We look at 12 crystals that contain vanadium in this table. The mean nearest-neighbour distance and density were calculated with optB88-vdW, using SIESTA 5.4.2.

```
crystal,structure,mean nearest-neighbour distance (Å),density (g/cm³)
HfV2,cubic Laves,2.734,9.52
VIr3,Cu3Au type,2.711,18.48
V2W2Te7Se,Pm,2.704,7.83
ZrVSi2,Pmmm,2.663,5.18
VRh3,P6_3/mmc,2.662,10.81
VRu3,P6_3/mmc,2.638,10.66
TiVNiGe,Pmn2_1,2.524,6.90
V2Fe2BiAs,P-4m2,2.466,8.74
VCrSe2S2,P3m1,2.397,4.78
VN,wurtzite,1.875,4.99
VMoO5,I4mm,1.817,3.24
TaVO5,I4mm,1.813,4.28
```

The largest mean nearest-neighbour distance belongs to HfV2 (2.734 Å). The smallest mean nearest-neighbour distance belongs to TaVO5 (1.813 Å). Crystals with a larger mean nearest-neighbour distance tend to have a higher density as well. Compare V2W2Te7Se with VRu3. The mean nearest-neighbour distance is 2.704 Å for V2W2Te7Se and 2.638 Å for VRu3. By the tendency, you would expect the opposite of what we find: the density of V2W2Te7Se is lower, 7.83 g/cm³ against 10.66 g/cm³. ZrVSi2 against V2Fe2BiAs breaks the tendency too. The mean nearest-neighbour distance is 2.663 Å for ZrVSi2 and 2.466 Å for V2Fe2BiAs, so ZrVSi2 has the larger mean nearest-neighbour distance. Even so, ZrVSi2 has the lower density, with 5.18 g/cm³ against 8.74 g/cm³. Compare VIr3 with V2W2Te7Se. The mean nearest-neighbour distance is almost equal (2.711 Å and 2.704 Å). The density is not: 18.48 g/cm³ for VIr3, 7.83 g/cm³ for V2W2Te7Se.